Calculations with PET-OMat-S in UPET yield the Young's modulus, maximum zone-centre phonon frequency without LO shift and mean nearest-neighbour distance of 11 crystals of space group P2_1, which the table collects. Unlike the other columns, the mean atomic mass is taken from the formula, not from the calculations.

<table>
<tr><th>crystal</th><th>Young's modulus (GPa)</th><th>mean atomic mass (u)</th><th>max. phonon at Γ, no LO shift (cm⁻¹)</th><th>mean nearest-neighbour distance (Å)</th></tr>
<tr><td>GaFe2P</td><td>215.46</td><td>53.10</td><td>429.46</td><td>2.25</td></tr>
<tr><td>Co2SbAsS2</td><td>197.33</td><td>63.11</td><td>364.71</td><td>2.34</td></tr>
<tr><td>CoPtSi2</td><td>108.79</td><td>77.55</td><td>341.37</td><td>2.38</td></tr>
<tr><td>MnPtSiGe</td><td>141.21</td><td>87.68</td><td>394.91</td><td>2.39</td></tr>
<tr><td>MnFeGe2</td><td>186.76</td><td>64.01</td><td>300.99</td><td>2.39</td></tr>
<tr><td>CoPdSi2</td><td>145.41</td><td>55.38</td><td>352.70</td><td>2.40</td></tr>
<tr><td>FeMoGe2</td><td>188.82</td><td>74.26</td><td>295.80</td><td>2.44</td></tr>
<tr><td>RuMoGe2</td><td>201.32</td><td>85.57</td><td>296.05</td><td>2.48</td></tr>
<tr><td>Pd2Sb2PCl</td><td>54.54</td><td>87.13</td><td>294.83</td><td>2.54</td></tr>
<tr><td>Pd2Sb2PBr</td><td>65.77</td><td>94.54</td><td>282.63</td><td>2.57</td></tr>
<tr><td>Pd2Sb2PI</td><td>67.42</td><td>102.37</td><td>264.26</td><td>2.61</td></tr>
</table>

The Young's modulus ranges from 54.54 GPa for Pd2Sb2PCl to 215.46 GPa for GaFe2P. In most cases, where the Young's modulus is higher, the mean atomic mass is lower. RuMoGe2 and CoPdSi2 depart from this pattern. The Young's modulus is higher for RuMoGe2 (201.32 GPa) than for CoPdSi2 (145.41 GPa), yet the mean atomic mass of RuMoGe2, at 85.57 u, is higher than the 55.38 u found for CoPdSi2. Averaged over the 4 crystals that contain palladium, the Young's modulus is 83.28 GPa. Over the remaining crystals it is 177.10 GPa. Along Pd2Sb2PCl 54.54 GPa, Pd2Sb2PBr 65.77 GPa, Pd2Sb2PI 67.42 GPa, where a single element moves down its group, the Young's modulus grows at every step.